Consider the 14 point defects in crystals that contain niobium in the table below, whose defect formation energy and maximum gap near the Fermi level have been obtained from PBEsol calculations run in Quantum ESPRESSO.

```
crystal     crystal structure                                                     defect  defect formation energy (eV)  max. gap near the Fermi level (eV)
Na2TaNbO6                 R-3                               Nb vacancy, cell of 39 atoms                         17.88                                1.80
Li2TaNbO6                  R3          Ta-on-Li antisite (site 1 of 2), cell of 40 atoms                          2.83                                2.81
NaLiTaNbO6                 C2                  O vacancy (site 2 of 3), cell of 29 atoms                          5.77                                2.72
K2NbSbO6                 Pmm2                  O vacancy (site 5 of 5), cell of 29 atoms                          2.97                                0.29
LiNbO3                    R-3                        Nb-on-Li antisite, cell of 40 atoms                          2.56                                2.77
LiNbS2               P6_3/mmc                                S vacancy, cell of 31 atoms                          3.91                                0.41
K3TaNb2O9                Amm2                               Nb vacancy, cell of 29 atoms                         14.11                                1.96
NaLiNb2O6                  R3                  O vacancy (3-fold site), cell of 39 atoms                          5.93                                2.83
LiNbZnO4               P4_122                           O interstitial, cell of 29 atoms                          1.35                                2.31
YNbO4                    P2/c                  O vacancy (4-fold site), cell of 23 atoms                          5.79                                2.25
ScNb2InO8                  P2  O vacancy (next to 1 In, 1 Nb and 1 Sc), cell of 23 atoms                          5.19                                1.93
KNbO3                    Amm2                                K vacancy, cell of 29 atoms                          4.58                                2.01
ScNbGe2O8                 I-4                  O vacancy (site 2 of 2), cell of 23 atoms                          3.55                                1.94
TaNbO5                 Pmc2_1                           O interstitial, cell of 29 atoms                          1.20                                2.00
```

No clear connection between the defect formation energy and the maximum gap near the Fermi level can be read from these values. If we split the table, the 3 crystals that contain potassium come to a mean maximum gap near the Fermi level of 1.42 eV, and the remaining ones to 2.16 eV.

In what follows the defects are neutral, and the energies assume that atoms are exchanged with the pure elements.